Calculated surface energy and net spin moment per atom of films with (100) faces

The table lists the surface energy and net spin moment per atom of 7 films with (100) faces, calculated with PBE in GPAW 26.7.0.

| crystal | crystal structure | film | surface energy (J/m²) | net moment per atom (μB) |
|---|---|---|---|---|
| MnCoSi(100) | Pnma | 11.4 Å | 2.2 | 1.284 |
| MnGaGe(100) | P4/nmm | 5.9 Å | 1.1 | 0.957 |
| TiBrCl(100) | P4/nmm | 11.5 Å | 0.1 | 0.667 |
| MoO2(100) | P4_2/mnm | 9.3 Å | 1.2 | 0.651 |
| TiFeSb4(100) | I422 | 13.3 Å | 0.5 | 0.357 |
| VPO4(100) | I-4 | 7.9 Å | 0.6 | 0.333 |
| Al2CoNi(100) | I4/mmm | 8.1 Å | 1.7 | 0.029 |

In this table there is no clear relation between the surface energy and the net spin moment per atom. The net spin moment per atom is largest for MnCoSi(100), at 1.284 μB, and smallest for Al2CoNi(100), at 0.029 μB.